Using CP2K 2026.2 with LDA, the formation energy and volume per atom were calculated for 9 crystals that contain arsenic. The table below shows what came out. Unlike the other columns, the mean atomic mass needs no calculation of this kind. We can work it out from the formula alone.

\begin{tabular}{lrrrr}
\hline
crystal & structure & formation energy (eV/atom) & mean atomic mass (u) & volume per atom (Å³) \\
\hline
Cd2Ag2AsPO8 & Amm2 & -1.3797 & 48.2 & 12.453 \\
Al3Ga5As5N3 & P3m1 & -0.3491 & 52.9 & 17.594 \\
Al6Sb3As2P & Pm & -0.3362 & 59.0 & 24.751 \\
InCuAsCl & I2\_12\_12\_1 & -0.2909 & 72.2 & 23.431 \\
Ge3As4 & P31c & 0.1445 & 73.9 & 23.506 \\
GaIn3As3P & Pmm2 & -0.2301 & 83.7 & 25.474 \\
Ga2InBiAs2 & P3m1 & -0.1446 & 102.2 & 26.708 \\
AlSb2AsTe5 & P3m1 & -0.0901 & 109.3 & 28.220 \\
Tl3AsSe3 & R3m & -0.2415 & 132.1 & 26.857 \\
\hline
\end{tabular}

As a rule, crystals with a larger volume per atom also have a higher mean atomic mass, though the rule does not hold in every case. One exception is given by Al6Sb3As2P and InCuAsCl, with values of volume per atom of 24.751 Å³ and 23.431 Å³ and values of mean atomic mass of 59.0 u and 72.2 u. Here the crystal with the larger volume per atom, Al6Sb3As2P, has the lower mean atomic mass. Among these crystals, the volume per atom is largest for AlSb2AsTe5, where it reaches 28.220 Å³. It is smallest for Cd2Ag2AsPO8, at 12.453 Å³.